The table below lists effective electron mass and minimum direct gap for 13 crystals that contain mercury, calculated with GLLB-SC in GPAW. All structures had been relaxed with r2SCAN before these calculations. The mean atomic mass needs no calculation. It is fixed by the formula.

| crystal | mean atomic mass (u) | electron mass (mₑ) | minimum direct gap (eV) |
|---|---|---|---|
| Zn5HgS6 (P3m1) | 59.99 | 0.204 | 2.032 |
| HgSe (P3_121) | 139.78 | 0.631 | 1.854 |
| Mg3Hg3SeS5 (P3m1) | 76.16 | 0.145 | 0.896 |
| Mg5HgS6 (P3m1) | 42.87 | 0.340 | 2.710 |
| K4HgP2 (R-3m) | 59.85 | 0.381 | 3.110 |
| Zn3HgSe4 (P3m1) | 89.08 | 0.079 | 0.851 |
| Hg2PbTe2Se (Imm2) | 157.09 | 0.234 | 0.970 |
| BaSrHgP2 (Cmc2_1) | 97.50 | 0.209 | 1.147 |
| HgPb5S6 (P-6m2) | 119.08 | 0.415 | 1.668 |
| Zn3HgTe4 (P3m1) | 113.39 | 0.065 | 0.830 |
| HgPbSe2 (P3m1) | 141.43 | 0.167 | 1.184 |
| HgSe (P3_221) | 139.78 | 0.631 | 1.853 |
| ZnHgS2 (Cm) | 82.52 | 0.127 | 1.351 |

The 4 entries that contain zinc have an average effective electron mass of 0.119 mₑ, compared with 0.350 mₑ for all other entries. Effective electron mass generally follows minimum direct gap: crystals whose minimum direct gap is larger mostly have a larger effective electron mass. Zn5HgS6 and HgPb5S6 run against this tendency. Zn5HgS6 has the larger minimum direct gap, 2.032 eV against 1.668 eV, yet its effective electron mass is smaller: 0.204 mₑ against 0.415 mₑ.